For 7 crystals of two elements I calculated the density and volume per atom with PBE, using VASP 6.6.1, and collected the results below. The mean atomic mass is simply taken from each formula and isn't part of the calculated results.

```
crystal	mean atomic mass (u)	density (g/cm³)	volume per atom (Å³)
SiO2 (P3_221)	20	2.5	13.4
Ca2C (P222)	31	1.6	31.9
YN (I4mm)	51	5.8	14.7
Ga2S (Pnnm)	57	4.2	22.5
Hf2Si3 (P-3m1)	88	8.0	18.3
In2Ge (P6_3/mmc)	101	6.6	25.3
PtRu2 (I4/mmm)	132	15.3	14.4
```

Of all the crystals here, Ca2C has the lowest density, 1.6 g/cm³, and PtRu2 the highest, 15.3 g/cm³. As a rule, though with exceptions, the density is higher where the mean atomic mass is higher. Compare Ca2C and SiO2: Ca2C has a mean atomic mass of 31 u and SiO2 one of 20 u, so Ca2C has the higher mean atomic mass. Its density is lower, though: 1.6 g/cm³ for Ca2C, 2.5 g/cm³ for SiO2. Although Ca2C has heavier atoms, it is less dense than SiO2, because each atom takes up more room (31.9 Å³ versus 13.4 Å³). Density is the mean atomic mass divided by the volume per atom, so this accounts for the difference.

Expect the densities here to be slightly low: PBE usually puts volumes a bit above measured values.